Table of density, mean nearest-neighbour distance, band gap and formation energy for a set of crystals of space group R3m that contain sulfur

This report covers 13 crystals of space group R3m that contain sulfur. Their density, mean nearest-neighbour distance, band gap and formation energy were obtained from r2SCAN calculations carried out in VASP and are given in the following table.

| crystal | density (g/cm³) | mean nearest-neighbour distance (Å) | band gap (eV) | formation energy (eV/atom) |
|---|---|---|---|---|
| ZnS | 4.14 | 2.3323 | 2.748 | -0.98 |
| CdS | 4.71 | 2.5473 | 1.565 | -0.80 |
| MgZn4Hg3S8 | 5.34 | 2.3785 | 1.250 | -0.74 |
| MgHgS2 | 4.94 | 2.4795 | 1.129 | -0.91 |
| ZnPbTeS | 5.82 | 2.6493 | 1.051 | -0.48 |
| ZnGa4As4S | 5.06 | 2.4076 | 1.020 | -0.54 |
| GaInS2 | 4.74 | 2.5566 | 0.683 | -0.54 |
| GeSnTeS | 5.41 | 2.7642 | 0.554 | -0.20 |
| CuSiBiS | 5.96 | 2.3230 | 0.339 | -0.09 |
| Sn4Te3S5 | 5.05 | 2.6793 | 0.000 | -0.32 |
| HgPbTeS | 7.23 | 2.7441 | 0.000 | -0.31 |
| Cu2SiGeAs2S2 | 4.70 | 2.2490 | 0.000 | -0.32 |
| HgS | 7.38 | 2.5693 | 0.000 | -0.19 |

Of the crystals in the table, CuSiBiS has the highest formation energy, at -0.09 eV/atom, and ZnS the lowest, at -0.98 eV/atom. In general, the higher the formation energy, the smaller the band gap, with some exceptions.

This does not hold for GeSnTeS and Sn4Te3S5. The formation energy is -0.20 eV/atom for GeSnTeS and -0.32 eV/atom for Sn4Te3S5, while the band gap is 0.554 eV and 0.000 eV, so the band gap of GeSnTeS is larger. For the series ZnS -0.98 eV/atom, CdS -0.80 eV/atom, HgS -0.19 eV/atom, which changes one element down a group, the formation energy grows at each step without interruption. A distinction can be drawn between the 4 crystals that contain zinc, with a mean formation energy of -0.69 eV/atom, and the rest, with -0.41 eV/atom.